**Crystals that contain magnesium: Poisson's ratio and Debye temperature**

This table holds calculated values for 13 crystals that contain magnesium. It gives their Poisson's ratio and Debye temperature. PET-MAD-S 1.6 in UPET was used.

| crystal | Poisson's ratio | elastic Debye temperature (K) |
|---|---|---|
| NaMgF3 (Pnma) | 0.26 | 572 |
| MgHfZn4 (Pmma) | 0.26 | 324 |
| K3Mg2CdF9 (P-3m1) | 0.28 | 448 |
| MgPb3Se4 (R-3m) | 0.30 | 201 |
| Mg6AlSn (P-6m2) | 0.30 | 321 |
| MgZrAlIr (F-43m) | 0.31 | 348 |
| MgZnSe2 (R-3m) | 0.31 | 303 |
| Mg2ZnSeS2 (Cm) | 0.33 | 323 |
| La4MgZn3 (Im-3m) | 0.34 | 172 |
| MgHgSe2 (P-4m2) | 0.35 | 182 |
| MgIn4CuS8 (F-43m) | 0.35 | 281 |
| Mg2CdHg2Te5 (C222) | 0.37 | 140 |
| MgHgTeSe (Pmm2) | 0.38 | 147 |

The Debye temperature ranges from 140 K for Mg2CdHg2Te5 to 572 K for NaMgF3. Crystals with a higher Poisson's ratio mostly have a lower Debye temperature. Mg2ZnSeS2 is an exception. Its Poisson's ratio is higher than that of MgPb3Se4 (0.33 against 0.30). But its Debye temperature is higher: 323 K against 201 K. The trend likewise fails for MgZrAlIr and Mg6AlSn. With 0.31, MgZrAlIr has a higher Poisson's ratio than Mg6AlSn at 0.30. But MgZrAlIr has a higher Debye temperature: 348 K against 321 K.